Table of lattice parameter a, heat capacity at 300 K, Poisson's ratio and density of states near the Fermi level for crystals with the rock-salt structure

This table collects calculated lattice parameter a, heat capacity at 300 K, Poisson's ratio and density of states near the Fermi level for 12 crystals with the rock-salt structure. The method throughout is PBEsol, and the program is VASP.

| crystal | a (Å) | isobaric heat capacity at 300 K (J/(K·mol of atoms)) | Poisson's ratio | DOS within 0.2 eV of the Fermi level (states/eV per atom) |
|---|---|---|---|---|
| LaBi | 6.554 | 24.88 | 0.27 | 0.15 |
| ScBi | 5.941 | 24.56 | 0.28 | 0.20 |
| HfN | 4.490 | 19.99 | 0.25 | 0.30 |
| SnSb | 6.090 | 25.60 | 0.29 | 0.44 |
| HfC | 4.605 | 18.94 | 0.20 | 0.14 |
| InP | 5.459 | 24.85 | 0.30 | 0.52 |
| LaP | 5.977 | 23.90 | 0.25 | 0.13 |
| LaSe | 6.019 | 24.89 | 0.31 | 0.59 |
| YSb | 6.119 | 24.57 | 0.26 | 0.15 |
| ScSb | 5.809 | 24.19 | 0.28 | 0.18 |
| LaSb | 6.452 | 24.69 | 0.27 | 0.16 |
| YP | 5.603 | 23.12 | 0.22 | 0.11 |

Among these crystals the density of states near the Fermi level is highest for LaSe and lowest for YP, with values of 0.59 states/eV per atom and 0.11 states/eV per atom. As a rule, crystals with a higher Poisson's ratio also have a higher density of states near the Fermi level, though the tendency is not strict.

Compare LaBi with HfN: the Poisson's ratio of LaBi is higher (0.27 against 0.25), while its density of states near the Fermi level is lower (0.15 states/eV per atom against 0.30 states/eV per atom). This runs against the tendency. The series ScSb 0.18 states/eV per atom, YSb 0.15 states/eV per atom, LaSb 0.16 states/eV per atom replaces one element by the next member of its group at each step. The density of states near the Fermi level does not move the same way throughout.